For 11 crystals of space group P3m1, the elastic constant C13 and bulk modulus were calculated with LDA, using SIESTA, and are collected in the table. Unlike the other columns, the mean atomic mass follows from the formula alone.

| crystal | C13 (GPa) | mean atomic mass (u) | bulk modulus (GPa) |
|---|---|---|---|
| MgZnO2 | 115.77 | 30 | 140.8 |
| ZnCd2Se3 | 50.87 | 88 | 67.0 |
| Cd3TeS2 | 49.17 | 88 | 65.0 |
| MgCd2AsP | 41.20 | 71 | 69.5 |
| AlInP2 | 40.92 | 51 | 77.2 |
| GaAlP2 | 40.87 | 40 | 86.7 |
| LiAlS2 | 27.66 | 25 | 48.7 |
| LiGaS2 | 26.35 | 35 | 48.3 |
| LiInS2 | 23.78 | 46 | 41.7 |
| Zn2PBr | 16.60 | 60 | 46.5 |
| Zr2SeS3 | 12.26 | 60 | 44.6 |

The elastic constant C13 ranges from 12.26 GPa for Zr2SeS3 to 115.77 GPa for MgZnO2. In general, the elastic constant C13 is higher where the bulk modulus is higher. One exception is given by GaAlP2 and ZnCd2Se3, with values of bulk modulus of 86.7 GPa and 67.0 GPa and values of elastic constant C13 of 40.87 GPa and 50.87 GPa. Here the crystal with the higher bulk modulus, GaAlP2, has the lower elastic constant C13. The elastic constant C13 decreases steadily down the group in the series LiAlS2 27.66 GPa, LiGaS2 26.35 GPa, LiInS2 23.78 GPa, in which only one element is varied. The mean elastic constant C13 is 61.08 GPa for the 3 crystals that contain zinc and 32.78 GPa for all others.